### Crystals that contain copper compared by density, mean nearest-neighbour distance and formation energy

The table lists density, mean nearest-neighbour distance and formation energy for 12 crystals that contain copper, calculated with PET-MAD-S 1.6 in UPET.

<table>
<tr><th>crystal</th><th>density (g/cm³)</th><th>mean nearest-neighbour distance (Å)</th><th>formation energy (eV/atom)</th></tr>
<tr><td>CuPt (C2/m)</td><td>15.7</td><td>2.5867</td><td>-0.134</td></tr>
<tr><td>AlCuAgIr (P3m1)</td><td>11.2</td><td>2.5719</td><td>-0.140</td></tr>
<tr><td>CuAu3Si4 (P2/m)</td><td>9.5</td><td>2.4804</td><td>0.171</td></tr>
<tr><td>InCu7 (Fm-3m)</td><td>9.2</td><td>2.6184</td><td>0.052</td></tr>
<tr><td>ZrCuSiAs (P4/nmm)</td><td>6.6</td><td>2.5862</td><td>-0.676</td></tr>
<tr><td>CuSe (P6_3/mmc)</td><td>5.9</td><td>2.3667</td><td>-0.183</td></tr>
<tr><td>ZnCu2PbS4 (Ama2)</td><td>5.4</td><td>2.3364</td><td>-0.449</td></tr>
<tr><td>CaCuAs (P6_3/mmc)</td><td>5.0</td><td>2.6399</td><td>-0.961</td></tr>
<tr><td>LiCu (R-3m)</td><td>4.8</td><td>2.5745</td><td>0.017</td></tr>
<tr><td>MgCuP (P4/nmm)</td><td>4.4</td><td>2.4842</td><td>-0.497</td></tr>
<tr><td>Cs2CuBiCl6 (P4/mmm)</td><td>4.2</td><td>2.7814</td><td>-1.481</td></tr>
<tr><td>ScCuSeS (Pmm2)</td><td>4.1</td><td>2.3786</td><td>-1.260</td></tr>
</table>

Sorting by density roughly sorts by formation energy as well, with higher formation energies mostly among crystals of higher density. The tendency fails for ZrCuSiAs compared with LiCu. Its density is higher (6.6 g/cm³ against 4.8 g/cm³), but its formation energy is lower (-0.676 eV/atom against 0.017 eV/atom). The formation energy is highest for CuAu3Si4 (0.171 eV/atom) and lowest for Cs2CuBiCl6 (-1.481 eV/atom).

Some of these crystals exist only on paper, and calculations of this kind do not show which of them can be made.